**The formation energy and volume per atom of crystals that contain germanium**

The table below lists the calculated formation energy and volume per atom of 9 crystals that contain germanium, obtained with PBEsol in GPAW 26.7.0. The mean atomic mass in the table requires no calculation, since it follows from the formula.

```json
[
  {"crystal": "TaGe2 (Fddd)", "formation energy (eV/atom)": -0.28, "volume per atom (Å³)": 15.9, "mean atomic mass (u)": 108.7},
  {"crystal": "Ge2Sb2Te3Se2 (Cm)", "formation energy (eV/atom)": -0.11, "volume per atom (Å³)": 27.9, "mean atomic mass (u)": 103.3},
  {"crystal": "Zr3Ge4Sn (P-43m)", "formation energy (eV/atom)": 0.34, "volume per atom (Å³)": 28.4, "mean atomic mass (u)": 85.4},
  {"crystal": "Ge4SnSe4S (C2/m)", "formation energy (eV/atom)": -0.28, "volume per atom (Å³)": 21.9, "mean atomic mass (u)": 75.7},
  {"crystal": "Si3GeSn3 (Cm)", "formation energy (eV/atom)": 0.10, "volume per atom (Å³)": 26.0, "mean atomic mass (u)": 73.3},
  {"crystal": "Co3IrSi3Ge (R3)", "formation energy (eV/atom)": -0.57, "volume per atom (Å³)": 11.7, "mean atomic mass (u)": 65.7},
  {"crystal": "Zr3HfSi6Ge2 (C2)", "formation energy (eV/atom)": -0.64, "volume per atom (Å³)": 16.5, "mean atomic mass (u)": 63.8},
  {"crystal": "Ni4SiGe3 (Pm)", "formation energy (eV/atom)": -0.42, "volume per atom (Å³)": 12.8, "mean atomic mass (u)": 60.1},
  {"crystal": "Ti8Si7Ge (Fmmm)", "formation energy (eV/atom)": -0.60, "volume per atom (Å³)": 14.3, "mean atomic mass (u)": 40.8}
]
```

The volume per atom and the formation energy tend to rise together, with a larger volume per atom generally accompanied by a higher formation energy. Not every crystal follows this pattern. Compare Zr3HfSi6Ge2 and Ni4SiGe3, whose volume per atom values are 16.5 Å³ and 12.8 Å³, respectively. Although the volume per atom of Zr3HfSi6Ge2 is larger, its formation energy (-0.64 eV/atom) is lower than that of Ni4SiGe3 (-0.42 eV/atom).